The 11 crystals of three elements in the table were treated with PBE+D3(BJ) in VASP, and their minimum direct gap, density and mean nearest-neighbour distance are given as calculated. The mean atomic mass is not a calculated result but follows directly from the chemical formula.

```
crystal           minimum direct gap (eV)  density (g/cm³)  mean nearest-neighbour distance (Å)  mean atomic mass (u)
InB3N4 (P-43m)                       3.42            5.256                               1.7077                  25.4
SrGeO3 (P6_3mc)                      3.14            5.150                               2.0594                  41.6
Si3Ge3N8 (R-3m)                      2.68            5.334                               1.8974                  29.6
SnPbI4 (P2/m)                        1.88            5.626                               3.1989                 138.9
ZnSnO3 (R-3)                         1.47            6.606                               2.0446                  46.4
Sn4SeS7 (Cm)                         1.12            4.696                               2.5901                  64.9
CdSnO2 (Imma)                        1.00            6.408                               2.2162                  65.8
ZnSnS3 (R3c)                         0.52            4.653                               2.4437                  56.1
GeSn2Se6 (P-31m)                     0.43            5.869                               2.6260                  87.1
Cd3Sn5O8 (Imm2)                      0.33            6.390                               2.2120                  66.2
YGaSe3 (P3m1)                        0.32            5.026                               2.5527                  79.1
```

The minimum direct gap ranges from 0.32 eV for YGaSe3 to 3.42 eV for InB3N4. Crystals with a higher mean atomic mass tend to have a smaller minimum direct gap. Compared with ZnSnS3, SnPbI4 has a higher mean atomic mass (138.9 u against 56.1 u) but a larger minimum direct gap (1.88 eV against 0.52 eV), contrary to the trend. A mean minimum direct gap of 0.96 eV is found for the 7 crystals that contain tin, compared with 2.39 eV for all others.